The table lists effective electron mass and effective hole mass for 12 sheets that contain tin. All values were calculated with r2SCAN in VASP 6.6.1.

\begin{tabular}{lrr}
\hline
crystal & electron mass (mₑ) & hole mass (mₑ) \\
\hline
SnS & 0.26 & 0.90 \\
CdSnBi4Te8 & 0.12 & 0.60 \\
GeSn2Se3S3 & 0.33 & 0.54 \\
ZrSn2SeS5 & 0.69 & 0.50 \\
PtSnSe2S2 & 0.47 & 0.42 \\
ZrSn2S6 & 0.73 & 0.41 \\
ZrSn2Se6 & 0.53 & 0.31 \\
HfSn2Se3S3 & 0.35 & 0.28 \\
Sn2PNCl2 & 0.19 & 0.27 \\
TiSn2Se3S3 & 0.40 & 0.23 \\
ZnSnTe2 & 0.32 & 0.20 \\
Sn2BiPCl2 & 0.11 & 0.14 \\
\hline
\end{tabular}

Knowing the effective hole mass of a crystal in this table says little about its effective electron mass.